### Results for point defects in crystals that contain oxygen: gap between filled and empty levels, change in volume per atom and distance to the site's neighbours

Here we have 6 point defects in crystals that contain oxygen. Their gap between filled and empty levels, change in volume per atom and distance to the site's neighbours were computed with SG4, using VASP.

```
crystal  crystal structure                      defect  gap between filled and empty levels (eV)  change in volume (%)  mean distance to neighbours (Å)
ZnO            zinc blende                       25% H                                       0.0                 -1.92                             1.92
Ca3SnO               Pm-3m                      25% Bi                                       0.0                  0.40                             3.43
Ta2O5                 Cmmm                    8.33% Bi                                       1.6                  1.30                             2.07
Ca2SiO4             I4/mmm  Ga-doped, cell of 35 atoms                                       0.0                  3.10                             1.93
SrSiO3    cubic perovskite  Sn-doped, cell of 40 atoms                                       2.5                  4.53                             2.00
MgAl2O4               Cmcm                     6.25% S                                       3.8                  7.10                             2.21
```

If you compare crystals two at a time, the one with the larger gap between filled and empty levels mostly also has the larger change in volume per atom. Look at Ta2O5 with 8.33% Bi and Ga-doped Ca2SiO4 to see that the rule is not strict: Ta2O5 with 8.33% Bi has a larger gap between filled and empty levels (1.6 eV against 0.0 eV), but a smaller change in volume per atom (1.30 % against 3.10 %). Looking at the change in volume per atom, MgAl2O4 with 6.25% S sits at the top with 7.10 %, while ZnO with 25% H is at the bottom with -1.92 %.